Listed below are 6 hydrogen interstitials together with their maximum shift of a host atom and defect formation energy. These quantities were computed with PBEsol, and the calculations were run in GPAW 26.7.0.

```
crystal,crystal structure,defect,max. shift of a host atom (Å),defect formation energy (eV)
W2B,I4/mcm,"H interstitial, cell of 25 atoms",0.0,0.62
Si5GeN8,R-3m,"H interstitial, cell of 29 atoms",0.1,2.93
Nb2AsC,P6_3/mmc,"H interstitial, cell of 33 atoms",0.2,1.11
W2Mo2Si5Ge3,Pm,"H interstitial, cell of 25 atoms",0.2,1.08
NaInSe2,R-3m,"H interstitial, cell of 29 atoms",0.4,1.14
SiGe,Imm2,"H interstitial, cell of 33 atoms",0.7,0.88
```

In the present set, the maximum shift of a host atom offers no clear indication of the defect formation energy. The values of the defect formation energy span the interval between 0.62 eV, found for the H interstitial in W2B, and 2.93 eV, found for the H interstitial in Si5GeN8. The defect energies apply to neutral defects and are referenced to atoms exchanged with the pure elements.